Lithium vacancies: defect formation energy and density of states near the Fermi level

The table lists the defect formation energy and density of states near the Fermi level of 11 lithium vacancies. The values were calculated with PBE in Quantum ESPRESSO.

| crystal | crystal structure | defect | defect formation energy (eV) | DOS within 0.4 eV of the Fermi level (states/eV per atom) |
|---|---|---|---|---|
| Li2VZnO4 | P-6m2 | Li vacancy, cell of 31 atoms | 2.7 | 0.12 |
| LiNbSO | Pmm2 | Li vacancy, cell of 31 atoms | 1.2 | 0.36 |
| Li2PtOsO6 | R-3 | Li vacancy, cell of 39 atoms | 3.3 | 0.41 |
| LiB2C4 | Cmmm | Li vacancy, cell of 27 atoms | 2.3 | 0.22 |
| Li2AuGe | F-43m | Li vacancy (next to 4 Ge and 4 Li), cell of 31 atoms | 0.9 | 0.27 |
| Li | bcc | Li vacancy, cell of 53 atoms | 0.6 | 0.49 |
| LiYAlSi2 | Imm2 | Li vacancy, cell of 34 atoms | 1.6 | 0.48 |
| Li5Bi | R32 | Li vacancy (next to 3 Bi and 9 Li), cell of 23 atoms | 0.1 | 0.38 |
| LiMgSb | half-Heusler | Li vacancy, cell of 47 atoms | 0.2 | 0.23 |
| LiPt | CsCl type | Li vacancy, cell of 31 atoms | 1.0 | 0.44 |
| LiAl2Ir | Heusler | Li vacancy, cell of 31 atoms | 0.7 | 0.39 |

The defect formation energy does not follow the density of states near the Fermi level in any clear way here. The 3 crystals that contain oxygen have a mean defect formation energy of 2.4 eV. The others have a mean of 0.9 eV.